For 9 crystals that contain sulfur, the effective hole mass and band gap are given in the following table. The values were obtained from calculations with PW91 in GPAW. Before these calculations, the crystal structures had been relaxed with PBEsol. The mean atomic mass in the table is not a result of the calculations. It follows directly from the formula.

```
crystal        structure  mean atomic mass (u)  hole mass (mₑ)  band gap (eV)
Mg4TeS3             P3m1                  40.1            0.43          1.189
MgCd7Te2Se2S4         Pm                  84.5            0.25          0.394
Mg2Cd2TeSeS2          Pm                  68.0            0.42          0.886
Cd4SeS3            P-43m                  78.1            0.25          0.923
Mg4TeSeS2             Pm                  46.0            0.53          1.698
Mg7CdTe2Se2S4         Pm                  51.5            0.49          1.560
Na2Mg2CS            P4mm                  23.1            0.96          0.702
SrS            rock salt                  59.8            0.52          2.428
Zn2Cd2SeS3            Cm                  66.3            0.36          1.137
```

When the crystals are compared in pairs, the one with the larger effective hole mass usually has the lower mean atomic mass. The trend does not hold everywhere. Compared with Mg4TeS3, SrS has a larger effective hole mass (0.52 mₑ against 0.43 mₑ), but its mean atomic mass is higher (59.8 u against 40.1 u). For the 5 crystals that contain cadmium, the effective hole mass averages 0.35 mₑ. The remaining crystals average 0.61 mₑ.